**Minimum optical phonon frequency and maximum zone-centre phonon frequency without LO shift for a set of crystals that contain indium**

Calculations with PBEsol, carried out in ABINIT, provide the minimum optical phonon frequency and maximum zone-centre phonon frequency without LO shift of the 13 crystals that contain indium listed in the table below. Unlike the other columns, the mean atomic mass is not calculated but is determined by the formula alone.

```json
[
  {"crystal": "Al2GaInN4", "structure": "P-42m", "min. optical phonon at Γ (cm⁻¹)": 153, "max. phonon at Γ, no LO shift (cm⁻¹)": 669.7, "mean atomic mass (u)": 37},
  {"crystal": "InBN2", "structure": "P3m1", "min. optical phonon at Γ (cm⁻¹)": 178, "max. phonon at Γ, no LO shift (cm⁻¹)": 1141.7, "mean atomic mass (u)": 38},
  {"crystal": "ScAlIn2N4", "structure": "Cmmm", "min. optical phonon at Γ (cm⁻¹)": 104, "max. phonon at Γ, no LO shift (cm⁻¹)": 648.1, "mean atomic mass (u)": 45},
  {"crystal": "AlInP2", "structure": "P3m1", "min. optical phonon at Γ (cm⁻¹)": 76, "max. phonon at Γ, no LO shift (cm⁻¹)": 411.4, "mean atomic mass (u)": 51},
  {"crystal": "InBAsP", "structure": "Pmn2_1", "min. optical phonon at Γ (cm⁻¹)": 55, "max. phonon at Γ, no LO shift (cm⁻¹)": 685.0, "mean atomic mass (u)": 58},
  {"crystal": "GaInP2", "structure": "P3m1", "min. optical phonon at Γ (cm⁻¹)": 65, "max. phonon at Γ, no LO shift (cm⁻¹)": 352.6, "mean atomic mass (u)": 62},
  {"crystal": "Cs2InAgCl6", "structure": "Fm-3m", "min. optical phonon at Γ (cm⁻¹)": 34, "max. phonon at Γ, no LO shift (cm⁻¹)": 275.7, "mean atomic mass (u)": 70},
  {"crystal": "GaInAsP", "structure": "P3m1", "min. optical phonon at Γ (cm⁻¹)": 57, "max. phonon at Γ, no LO shift (cm⁻¹)": 316.8, "mean atomic mass (u)": 73},
  {"crystal": "AlInSbP", "structure": "P3m1", "min. optical phonon at Γ (cm⁻¹)": 36, "max. phonon at Γ, no LO shift (cm⁻¹)": 405.1, "mean atomic mass (u)": 74},
  {"crystal": "InCuSe2", "structure": "P-4m2", "min. optical phonon at Γ (cm⁻¹)": 50, "max. phonon at Γ, no LO shift (cm⁻¹)": 208.9, "mean atomic mass (u)": 84},
  {"crystal": "GaInSbP", "structure": "P3m1", "min. optical phonon at Γ (cm⁻¹)": 42, "max. phonon at Γ, no LO shift (cm⁻¹)": 328.1, "mean atomic mass (u)": 84},
  {"crystal": "AlInSbAs", "structure": "P3m1", "min. optical phonon at Γ (cm⁻¹)": 34, "max. phonon at Γ, no LO shift (cm⁻¹)": 338.1, "mean atomic mass (u)": 85},
  {"crystal": "CaIn2Te4", "structure": "I-4", "min. optical phonon at Γ (cm⁻¹)": 48, "max. phonon at Γ, no LO shift (cm⁻¹)": 179.7, "mean atomic mass (u)": 111}
]
```

Among these crystals, the maximum zone-centre phonon frequency without LO shift is highest for InBN2 (1141.7 cm⁻¹) and lowest for CaIn2Te4 (179.7 cm⁻¹). A tendency can be observed for the mean atomic mass to be lower in crystals whose maximum zone-centre phonon frequency without LO shift is higher, though not without exceptions. Compared with Cs2InAgCl6, AlInSbAs has the higher maximum zone-centre phonon frequency without LO shift (338.1 cm⁻¹ against 275.7 cm⁻¹) and nevertheless the higher mean atomic mass (85 u against 70 u), contrary to the tendency. Among the 3 crystals that contain nitrogen, the maximum zone-centre phonon frequency without LO shift averages 819.8 cm⁻¹, whereas the remaining crystals average 350.1 cm⁻¹.